### Calculated band gap, ionisation energy and electron affinity for films with (100) faces that contain oxygen

I ran HSE06@PBE calculations in GPAW for 10 films with (100) faces that contain oxygen, and the table collects their band gap, ionisation energy and electron affinity. All structures come from an earlier relaxation with PBE.

```
crystal       crystal structure    film  band gap (eV)  ionisation energy (eV)  electron affinity (eV)
MgSiO3(100)                C2/m  18.9 Å           6.27                    9.10                    2.82
LaClO(100)               P4/nmm   8.3 Å           6.13                    6.97                    0.83
ZrO2(100)              I4_1/amd   8.1 Å           5.74                    7.97                    2.23
LaAlO3(100)              I4/mcm   5.4 Å           5.32                    6.83                    1.51
MgTa2O6(100)           P4_2/mnm   9.5 Å           5.08                    9.29                    4.20
LiSiNO(100)              Pca2_1  13.1 Å           5.07                    7.00                    1.93
YTaO4(100)                 P2_1   5.2 Å           4.68                    7.91                    3.23
AlGaO3(100)                C2/m   5.2 Å           3.96                    8.05                    4.09
GeO2(100)                rutile   9.0 Å           3.60                    9.77                    6.17
SnO2(100)                  Pbcn   9.6 Å           2.52                    9.31                    6.79
```

Band gap ranges from 2.52 eV for SnO2(100) up to 6.27 eV for MgSiO3(100). On the whole, electron affinity falls as band gap rises in this table, with some exceptions. One case against the trend: for MgSiO3(100) the band gap is 6.27 eV and the electron affinity is 2.82 eV, for LaAlO3(100) the band gap is 5.32 eV and the electron affinity is 1.51 eV. The larger band gap here comes with the larger electron affinity.